Grüneisen parameter, entropy at 298 K and Poisson's ratio for a set of crystals of two elements

The following values of the Grüneisen parameter, entropy at 298 K and Poisson's ratio refer to 10 crystals of two elements and were obtained from PET-OMAD-S calculations performed with UPET.

| crystal | structure | Grüneisen parameter at 300 K | entropy at 298 K (J/(K·mol of atoms)) | Poisson's ratio |
|---|---|---|---|---|
| NbSi2 | P6_422 | 1.566 | 22.33 | 0.204 |
| Ag3Pb | Cu3Au type | 2.599 | 50.47 | 0.392 |
| Ge3Sn | P-4m2 | 0.691 | 36.79 | 0.278 |
| PtGe2 | fluorite | 2.179 | 39.34 | 0.461 |
| Pt3Pb | Cu3Au type | 3.287 | 46.27 | 0.384 |
| PdSb2 | Pa-3 | 1.688 | 38.39 | 0.339 |
| CaAl2 | cubic Laves | 0.939 | 29.40 | 0.226 |
| Mg3Sb2 | C2/m | 1.488 | 37.73 | 0.313 |
| Mg3As2 | C2/m | 1.561 | 32.13 | 0.303 |
| Ti3Hg | Pm-3n | 1.600 | 31.64 | 0.253 |

Of all entries, the Poisson's ratio is highest for PtGe2 and lowest for NbSi2, the values being 0.461 and 0.204 respectively. Taken as a whole, the data suggest that a higher Poisson's ratio is usually accompanied by a higher entropy at 298 K. An exception is PtGe2 compared with Ag3Pb: its Poisson's ratio is higher, 0.461 against 0.392, yet its entropy at 298 K, 39.34 J/(K·mol of atoms), is lower than the 50.47 J/(K·mol of atoms) of Ag3Pb.